### Calculated change in volume per atom, distance to the site's neighbours and maximum gap near the Fermi level for tantalum-doped crystals

The following 19 tantalum-doped crystals were calculated with PBEsol in VASP 6.6.1, and the table reports their change in volume per atom, distance to the site's neighbours and maximum gap near the Fermi level.

| crystal | crystal structure | defect | change in volume (%) | mean distance to neighbours (Å) | max. gap near the Fermi level (eV) |
|---|---|---|---|---|---|
| Mn3WO6 | R-3 | Ta-doped, cell of 40 atoms | -0.8 | 1.995 | 0.3 |
| VCoSi | I-4m2 | Ta-doped, −1% biaxial strain in the (001) plane, cell of 24 atoms | 1.0 | 2.369 | 0.5 |
| MnMoB2O6 | R-3 | Ta-doped, cell of 40 atoms | 1.2 | 1.995 | 0.7 |
| HfWO5 | Pmma | Ta-doped, cell of 28 atoms | 1.4 | 1.967 | 0.7 |
| Zr3HfS8 | Pm | Ta-doped, cell of 24 atoms | -1.9 | 2.525 | 0.7 |
| InP | zinc blende | Ta-doped, cell of 32 atoms | -0.4 | 2.422 | 0.9 |
| LiNbCl6 | R-3 | Ta-doped, cell of 32 atoms | 0.2 | 2.350 | 2.1 |
| ZrTiPb2O6 | I4mm | Ta-doped, cell of 40 atoms | -0.9 | 2.015 | 2.1 |
| Ba2ZrTiO6 | P4mm | Ta-doped, cell of 40 atoms | 0.4 | 1.992 | 2.5 |
| CaCdMo2O8 | I-4 | Ta-doped, cell of 24 atoms | 0.0 | 1.879 | 2.5 |
| BaSrZrTiO6 | F-43m | Ta-doped, cell of 40 atoms | 1.3 | 1.981 | 2.5 |
| SiGeO4 | Cmmm | Ta-doped, cell of 24 atoms | 4.2 | 1.987 | 2.6 |
| Sr2HfTiO6 | I4/m | Ta-doped, cell of 40 atoms | -0.3 | 1.993 | 2.7 |
| ZrHfTi2O8 | P2 | Ta-doped, cell of 24 atoms | 1.6 | 1.954 | 3.0 |
| YVO4 | I4_1/amd | Ta-doped, cell of 36 atoms | 1.7 | 1.841 | 3.0 |
| Hf2SiSnO8 | I-4m2 | Ta-doped, cell of 24 atoms | -0.2 | 1.982 | 3.2 |
| ZrHfO4 | Pban | Ta-doped, cell of 24 atoms | -1.0 | 2.191 | 3.6 |
| ZrHf3O8 | Amm2 | Ta-doped, cell of 24 atoms | -0.5 | 1.996 | 3.8 |
| K2WO4 | C2/m | Ta-doped, cell of 28 atoms | 1.1 | 1.859 | 4.3 |

Among the crystals listed, Ta-doped SiGeO4 has the largest change in volume per atom, at 4.2 %, while Ta-doped Zr3HfS8 has the smallest, at -1.9 %. In general, the change in volume per atom falls as the distance to the site's neighbours rises, though not in every case. Ta-doped SiGeO4 and Ta-doped K2WO4 run counter to this tendency. Ta-doped SiGeO4 has the larger distance to the site's neighbours of the two, 1.987 Å against 1.859 Å, but a larger change in volume per atom, 4.2 % against 1.1 %.